**A comparison of volume per atom and density for crystals of four elements**

In the following table I have gathered the volume per atom and density of 8 crystals of four elements, which were obtained from PBE calculations carried out in SIESTA 5.4.2. The column for mean atomic mass follows from the formula alone and is therefore not a calculated result.

| crystal | structure | volume per atom (Å³) | mean atomic mass (u) | density (g/cm³) |
|---|---|---|---|---|
| Ni3MoSi2Ge2 | Pm | 13.9 | 59.2 | 7.09 |
| MgGaTe2I | P2/m | 33.2 | 95.2 | 4.76 |
| YTiSO2 | P4/mmm | 14.7 | 40.2 | 4.55 |
| Zr2TiNbSi8 | Pmm2 | 15.8 | 45.7 | 4.79 |
| CoNi3SiGe3 | Pm | 13.3 | 60.1 | 7.52 |
| K3Cr2AgO8 | P-3m1 | 16.5 | 32.7 | 3.29 |
| TaNb2W5C6 | Pm | 11.8 | 97.0 | 13.69 |
| Mg4SiSn3As8 | P3m1 | 28.2 | 67.6 | 3.98 |

There is a tendency in the table for a larger volume per atom to go together with a lower density, even if not every crystal fits it. One exception can be seen when comparing MgGaTe2I with K3Cr2AgO8. Although MgGaTe2I has the larger volume per atom (33.2 Å³ against 16.5 Å³), its density of 4.76 g/cm³ is higher than that of K3Cr2AgO8, which is 3.29 g/cm³. The reason MgGaTe2I is denser than K3Cr2AgO8, despite its larger volume per atom, lies entirely in the atomic masses. The atoms of MgGaTe2I weigh 95.2 u on average, compared with 32.7 u for K3Cr2AgO8, and because density equals mean atomic mass divided by volume per atom, this outweighs the difference in volume. The volume per atom ranges from 11.8 Å³ for TaNb2W5C6, which has the smallest volume per atom, up to 33.2 Å³ for MgGaTe2I, which has the largest volume per atom.